Calculations with PET-OMat-S+D3(BJ) in UPET give the elastic constant C33, Poisson's ratio and elastic constant C13 of the 9 crystals that contain iodine collected in the table.

```
crystal           C33 (GPa)  Poisson's ratio  C13 (GPa)
MgI2 (CdI2 type)       24.9             0.24          5
Mg2PI (R-3m)           75.9             0.24         20
NiICl (R3m)            83.5             0.29         16
SnPbI6 (R3)            19.1             0.29          7
CdPbI4 (P3m1)          20.9             0.29          8
MgSn2I6 (P-31m)        38.0             0.33         23
Mg2PI (R3m)            36.5             0.35         10
ZnPbI4 (P3m1)          22.6             0.35          7
Cd2AsI (R3m)           30.0             0.38          9
```

On the whole, the elastic constant C13 is higher where the elastic constant C33 is higher, though the tendency is not without exceptions. Not every pair fits, however. For MgI2 and CdPbI4 the elastic constant C33 is 24.9 GPa and 20.9 GPa, and the elastic constant C13 is 5 GPa and 8 GPa, so the higher elastic constant C33 here goes with the lower elastic constant C13. A similar departure is seen with NiICl and MgSn2I6. The elastic constant C33 of NiICl is higher than that of MgSn2I6, 83.5 GPa against 38.0 GPa, but its elastic constant C13, 16 GPa, is lower than that of MgSn2I6, which is 23 GPa. The elastic constant C13 ranges from 5 GPa for MgI2 to 23 GPa for MgSn2I6.